Results for crystals of space group Cmmm that contain oxygen: band gap, lattice parameter a and density

VASP was used with TM to calculate the band gap, lattice parameter a and density of 8 crystals of space group Cmmm that contain oxygen. The table gives the results.

```
crystal   band gap (eV)  a (Å)  density (g/cm³)
Sr4WMoO8           0.00   5.58            6.287
KTaO3              2.26   5.81            6.637
Si3GeO8            4.12   5.99            4.781
TiSi3O8            1.84   6.03            4.221
Si3SnO8            3.56   6.04            5.148
ScWO4              0.00   6.70            6.887
LuWO4              0.00   6.76            9.224
LaWO4              0.00   7.16            7.377
```

In most pairs of crystals, the one with the larger band gap has the lower density. Si3SnO8 is an exception. Its band gap is larger than that of TiSi3O8, 3.56 eV against 1.84 eV. Yet its density is higher, 5.148 g/cm³ against 4.221 g/cm³.